This table holds volume per atom and density for 13 crystals that contain silicon. The values come from PBEsol calculations run in VASP.

```
crystal	structure	volume per atom (Å³)	density (g/cm³)
TiSiGe	F222	14.6	5.6
Ti2TaPd3Si2Ge	Pm	14.8	9.0
Ti2WSi2	P4/mbm	14.4	7.7
Ni3IrSi4	R3	11.7	8.5
WMoSi2Ge2	Amm2	14.1	9.4
Si2SnC	I-42d	16.7	4.6
Si2PbC3	I-4m2	12.5	6.6
Hf3TaSiC	Aem2	15.6	13.4
CoNiIrSi6	P3m1	13.6	6.5
SiPb	I-4m2	23.4	8.3
LuYOs4Si4	Cmmm	16.3	11.6
Nb2Ru3MoSi3	Amm2	14.3	8.7
MgAg2SiS4	I-42m	21.1	3.9
```

Hf3TaSiC tops the table in density with 13.4 g/cm³, while MgAg2SiS4 comes last with 3.9 g/cm³. Knowing the density of a crystal in this table tells little about its volume per atom. For reference, the density follows from the mean atomic mass and the volume per atom: divide the first by the second, with mass in u and volume in Å³, and multiply by 1.6605 to get g/cm³.